### Computed density and volume per atom of selected crystals of space group Pmm2

Calculated values of density and volume per atom for 18 crystals of space group Pmm2 follow. Method: PBE+D3(BJ). Program: VASP 6.6.1. Mean atomic mass: from the formula, not computed.

| crystal | mean atomic mass (u) | density (g/cm³) | volume per atom (Å³) |
|---|---|---|---|
| TaNbW2Se8 | 106.11 | 8.6 | 20.5 |
| ZrW3Se8 | 106.21 | 8.5 | 20.8 |
| TaWMo2Se8 | 99.04 | 8.2 | 20.1 |
| TaW3S8 | 82.41 | 7.7 | 17.7 |
| Nb2WMoSe8 | 91.45 | 7.5 | 20.4 |
| Mo2TeSe3 | 92.74 | 7.4 | 20.9 |
| AlInBiSb | 118.14 | 7.3 | 27.0 |
| ReMoSeS3 | 76.22 | 7.2 | 17.6 |
| NbW3S8 | 75.08 | 7.1 | 17.6 |
| VW3S8 | 71.58 | 6.9 | 17.1 |
| Ta2WMoS8 | 74.85 | 6.9 | 18.1 |
| Ta3NbS8 | 74.35 | 6.7 | 18.4 |
| In2HSe2I | 85.92 | 6.3 | 22.7 |
| NbVW2S8 | 64.00 | 6.1 | 17.5 |
| Mo3SnSe4S4 | 70.89 | 5.9 | 19.9 |
| La2HSe2I | 93.94 | 5.9 | 26.6 |
| AlB3Sb2P2 | 45.61 | 3.9 | 19.3 |
| ZrTiP2Cl2 | 45.32 | 3.5 | 21.4 |

Where the density is higher, the mean atomic mass is usually higher too. Compare NbW3S8 and La2HSe2I: density 7.1 g/cm³ against 5.9 g/cm³, mean atomic mass 75.08 u against 93.94 u. Despite the higher density, NbW3S8 has the lower mean atomic mass. La2HSe2I has heavier atoms than NbW3S8 and is still less dense. Its volume per atom is 26.6 Å³, that of NbW3S8 17.6 Å³, and this settles it. ZrTiP2Cl2 sits at the bottom in density with 3.5 g/cm³. TaNbW2Se8 sits at the top with 8.6 g/cm³.